**Maximum zone-centre phonon frequency without LO shift and transverse speed of sound for a set of crystals of space group R3m**

This table gives the maximum zone-centre phonon frequency without LO shift and transverse speed of sound of 14 crystals of space group R3m, as obtained from PET-OMat-S calculations carried out in UPET 0.3.1.

```
crystal      max. phonon at Γ, no LO shift (cm⁻¹)  transverse speed of sound (km/s)
Mg3Cd2TeS4                                    355                             2.217
Ta3NbCo8                                      357                             3.081
Sc2AlGa2N5                                    700                             4.480
Cd3Hg2Se3S2                                   258                             1.598
BaHfBiSb                                      131                             1.736
MgAlInO4                                      686                             3.770
Al2NiAg                                       345                             2.537
ZnCuTeS                                       316                             1.500
Y2Sc4AlN7                                     632                             5.068
MnFe2Co                                       265                             3.479
Al4SbAs2P                                     410                             3.211
Cd7Te5Se2                                     176                             1.592
LiIn3Pt2                                      258                             1.256
Ti4NiPt3Ge4                                   302                             2.584
```

- At the two ends of the range in maximum zone-centre phonon frequency without LO shift are Sc2AlGa2N5, with 700 cm⁻¹, and BaHfBiSb, with 131 cm⁻¹.
- In most cases, a higher transverse speed of sound goes together with a higher maximum zone-centre phonon frequency without LO shift.
- A comparison of MnFe2Co with Mg3Cd2TeS4 runs against this tendency: MnFe2Co has a higher transverse speed of sound (3.479 km/s against 2.217 km/s), and yet its maximum zone-centre phonon frequency without LO shift, 265 cm⁻¹, is lower than the 355 cm⁻¹ of Mg3Cd2TeS4.

The calculations do not establish that every crystal listed can be made, and some of them exist only on paper.